Using Quantum ESPRESSO with PBE, we obtained the volume per atom and density of 10 crystals of three elements, listed below.

```
crystal              volume per atom (Å³)  density (g/cm³)
Ta3SnS6 (P6_3/mcm)                  21.46            6.607
KBaI3 (P4/mbm)                      55.82            3.315
KFe2As2 (I4/mmm)                    19.84            5.033
CuBiO3 (R-3c)                       13.68            7.780
RbLi2I3 (Immm)                      36.37            3.653
In2Cu2O5 (P6_3/mmc)                 13.09            6.154
LaYN2 (P4/mmm)                      16.81            6.317
Zr2CN (Fd-3m)                       12.61            6.860
WMoN2 (Cm)                          10.20           12.527
Ba3WS6 (Fm-3m)                      29.45            4.444
```

The volume per atom ranges from 10.20 Å³ for WMoN2 to 55.82 Å³ for KBaI3. The volume per atom and the density broadly move in opposite directions: where the volume per atom is larger, the density is mostly lower. An exception appears for Ta3SnS6 and In2Cu2O5, where Ta3SnS6 has the larger volume per atom (21.46 Å³ against 13.09 Å³) but a higher density (6.607 g/cm³ against 6.154 g/cm³). Density is mean atomic mass over volume per atom, so the heavier atoms of Ta3SnS6 (85.4 u against 48.5 u for In2Cu2O5) make it the denser crystal despite its larger volume per atom.